## Density and mean nearest-neighbour distance in crystals of space group P4/mmm that contain arsenic

Calculations with r2SCAN in the unnamed code gave the density and mean nearest-neighbour distance of 10 crystals of space group P4/mmm that contain arsenic. The table shows the results.

```
crystal      density (g/cm³)  mean nearest-neighbour distance (Å)
BaSrAsCl                 4.2                                 3.21
Cs2AuAsI6                5.3                                 3.11
Ga5Sb4As                 6.8                                 2.99
ThScAs2                  7.2                                 2.90
ZrZn4Sb2As2              6.1                                 2.67
GaAlAs2                  5.5                                 2.65
ScAl2GaAs4               5.1                                 2.64
HfTiAsC                  8.5                                 2.40
Cd2AsH                   6.8                                 2.38
Li5ZrAs2N                3.5                                 2.25
```

The mean nearest-neighbour distance and the density appear unrelated in this table. The density is highest for HfTiAsC, at 8.5 g/cm³. It is lowest for Li5ZrAs2N, at 3.5 g/cm³.